# Crystals of space group Amm2: volume per atom, formation energy and density

Below are volume per atom, formation energy and density of 7 crystals of space group Amm2. The values come from MACE-MPA-0 calculations run in MACE. The mass column is derived from the formula alone. Not all of these crystals are known to be makeable. Some are purely hypothetical, and these calculations cannot tell which can be made.

\begin{tabular}{lrrrr}
\hline
crystal & mean atomic mass (u) & volume per atom (Å³) & formation energy (eV/atom) & density (g/cm³) \\
\hline
KZr2AlO6 & 34 & 18.986 & -2.92 & 3.0 \\
Si4GeC3 & 28 & 12.902 & 0.16 & 3.6 \\
Zn3CdSe4 & 78 & 25.273 & -0.69 & 5.1 \\
Pd3Pt2RuSi3 & 99 & 14.424 & -0.63 & 11.4 \\
NiIrGe & 108 & 13.581 & -0.16 & 13.2 \\
PdPt5SiGe2 & 139 & 15.368 & -0.50 & 15.1 \\
MnFeNiPdPt4 & 132 & 14.540 & -0.26 & 15.1 \\
\hline
\end{tabular}

The table shows volume per atom falling as formation energy rises. Crystals with a higher formation energy mostly have a smaller volume per atom. The tendency does not hold for Zn3CdSe4 and KZr2AlO6. Despite a higher formation energy (-0.69 eV/atom against -2.92 eV/atom), Zn3CdSe4 has a larger volume per atom, 25.273 Å³ against 18.986 Å³.

Of all entries, Zn3CdSe4 shows the largest volume per atom (25.273 Å³) and Si4GeC3 the smallest (12.902 Å³). Mean volume per atom: 13.950 Å³ for the 3 crystals that contain germanium, 18.306 Å³ for the rest.